In this exercise we work with 12 crystals that contain bismuth, whose volume per atom and formation energy were computed at the PBE level in GPAW. Unlike the other columns, the mean atomic mass comes from the chemical formula, not from the calculations.

```
crystal             volume per atom (Å³)  formation energy (eV/atom)  mean atomic mass (u)
InCu6Bi (Pmm2)                     15.55                      0.0780                 88.13
ScBiO3 (R3c)                       14.09                     −2.3486                 60.39
ScPb2BiO6 (Amm2)                   15.11                     −1.5650                 76.43
PtBi2 (P31m)                       27.09                     −0.2237                204.35
BiSbTe2S (C2/m)                    33.70                     −0.1765                123.60
NbBiO4 (Pnna)                      14.42                     −2.1339                 60.98
PbBi2Te2S2 (I-4m2)                 31.49                     −0.1449                134.93
PdPt3Bi8 (R-3)                     26.46                     −0.2306                196.96
SrCaMn2Bi4 (P4mm)                  28.83                     −0.2466                134.19
Sc3BiO6 (R3)                       12.89                     −2.9028                 43.98
BiSb (CsCl type)                   29.45                      0.1897                165.37
NaHf2BiO6 (P4mm)                   14.45                     −2.5698                 68.49
```

The volume per atom ranges from 12.89 Å³ for Sc3BiO6 up to 33.70 Å³ for BiSbTe2S. As a rule, though not without exceptions, a larger volume per atom goes together with a higher formation energy in this table. SrCaMn2Bi4 runs against this trend. Its volume per atom is larger than that of InCu6Bi (28.83 Å³ against 15.55 Å³), yet its formation energy is lower (−0.2466 eV/atom against 0.0780 eV/atom). Averaged over the 5 crystals that contain oxygen, the volume per atom comes to 14.19 Å³, compared with 27.51 Å³ for the rest.

Compared with measurement, PBE usually gives slightly larger volumes and therefore slightly lower densities.